AM05 calculations in SIESTA supply the work function and density of states near the Fermi level for the 9 films with (010) faces that contain silicon of this table. Relaxation of the crystal structures was done first, with PBE.

```
crystal         crystal structure                    film  work function (eV)  DOS within 0.2 eV of the Fermi level (states/eV per atom)
CoNiSiGe(010)              Pmn2_1                   5.3 Å               4.522                                                      1.059
TiSi2(010)                   Fddd                  10.3 Å               4.409                                                      0.571
TiTaSi4(010)                 Amm2                   5.3 Å               4.362                                                      0.622
WMoSi4(010)                  Cmmm                  11.8 Å               4.359                                                      0.422
TiVSi4(010)                  Amm2                   3.5 Å               4.339                                                      1.244
NiPdSi2(010)               Pmc2_1                   5.9 Å               4.194                                                      0.569
Ti2AlSi(010)                    –  7 Å, Al at the surface               3.930                                                      0.908
TiSi(010)                       –  7 Å, Si at the surface               3.687                                                      0.680
HfCo2WSi2(010)             Pmc2_1                  14.1 Å               3.451                                                      0.710
```

The density of states near the Fermi level does not follow the work function in any clear way here. The work function hardly separates TiTaSi4(010) from TiVSi4(010) (4.362 eV against 4.339 eV), while the density of states near the Fermi level does (0.622 states/eV per atom against 1.244 states/eV per atom). The highest density of states near the Fermi level is found for TiVSi4(010) and the lowest for WMoSi4(010), with 1.244 states/eV per atom and 0.422 states/eV per atom.